Calculated distance to the site's neighbours, change in volume per atom, maximum atomic spin moment and substitution energy for point defects in crystals that contain sulfur

Below are the distance to the site's neighbours, change in volume per atom, maximum atomic spin moment and substitution energy for 6 point defects in crystals that contain sulfur. All values come from PBE+D3(BJ) calculations that I ran in the unnamed plane-wave code.

\begin{tabular}{lrrrrrr}
\hline
crystal & crystal structure & defect & mean distance to neighbours (Å) & change in volume (\%) & max. spin moment of an atom (μB) & substitution energy (eV) \\
\hline
TaMo3S8 & P-6m2 & Fe-doped, cell of 36 atoms & 2.3087 & -0.84 & 1.1 & 2.82 \\
WMoSe2S2 & P3m1 & Fe-doped, cell of 24 atoms & 2.3962 & -0.43 & 1.8 & 2.26 \\
VMo3S8 & Imm2 & Sc-doped, cell of 24 atoms & 2.4798 & 2.64 & 0.1 & 0.11 \\
VWS4 & P-6m2 & Sb-doped, cell of 24 atoms & 2.5443 & 4.19 & 0.6 & 5.43 \\
VSnS4 & P2/m & Sb-doped, cell of 24 atoms & 2.5662 & 0.38 & 0.8 & 0.31 \\
ZrVS4 & P-6m2 & As-doped, +1\% biaxial strain in the (0001) plane, cell of 24 atoms & 2.7808 & -0.81 & 0.7 & 2.48 \\
\hline
\end{tabular}

The data show an inverse link between maximum atomic spin moment and change in volume per atom, although some crystals may not follow it. One exception is Fe-doped WMoSe2S2: its maximum atomic spin moment is larger than that of Fe-doped TaMo3S8 (1.8 μB against 1.1 μB), yet its change in volume per atom is larger (-0.43 % against -0.84 %). For the defects, which are neutral, the energies assume exchange of atoms with the pure elements.